## Calculated volume per atom and density: crystals that contain bromine

Calculated volume per atom and density are given here for 8 crystals that contain bromine. The method is LDA, and the program is VASP 6.6.1. Unlike the other columns, the mean atomic mass follows directly from the formula.

\begin{tabular}{lrrrr}
\hline
crystal & structure & volume per atom (Å³) & mean atomic mass (u) & density (g/cm³) \\
\hline
Ag2Br & P6/mmm & 19.7 & 98.55 & 8.291 \\
BiBrO & P4/nmm & 19.8 & 101.63 & 8.532 \\
GeBr2 & CdI2 type & 27.1 & 77.48 & 4.753 \\
CsGeBr3 & cubic perovskite & 31.1 & 89.05 & 4.755 \\
TlBr & rock salt & 33.2 & 142.14 & 7.109 \\
CsSnBr3 & cubic perovskite & 36.4 & 98.27 & 4.483 \\
RbBr & rock salt & 37.2 & 82.69 & 3.688 \\
KBr & P6\_3/mmc & 40.5 & 59.50 & 2.440 \\
\hline
\end{tabular}

- The volume per atom ranges from 19.7 Å³ for Ag2Br to 40.5 Å³ for KBr.
- A larger volume per atom mostly goes with a lower density. This is a tendency, not a strict rule.
- Compare TlBr with GeBr2. The volume per atom of TlBr is larger: 33.2 Å³ against 27.1 Å³. The density of TlBr is higher: 7.109 g/cm³ against 4.753 g/cm³.
- Density is mean atomic mass over volume per atom. For TlBr the volume per atom is larger than for GeBr2. Its mean atomic mass is also larger, 142.14 u against 77.48 u. The heavier atoms make TlBr the denser of the two.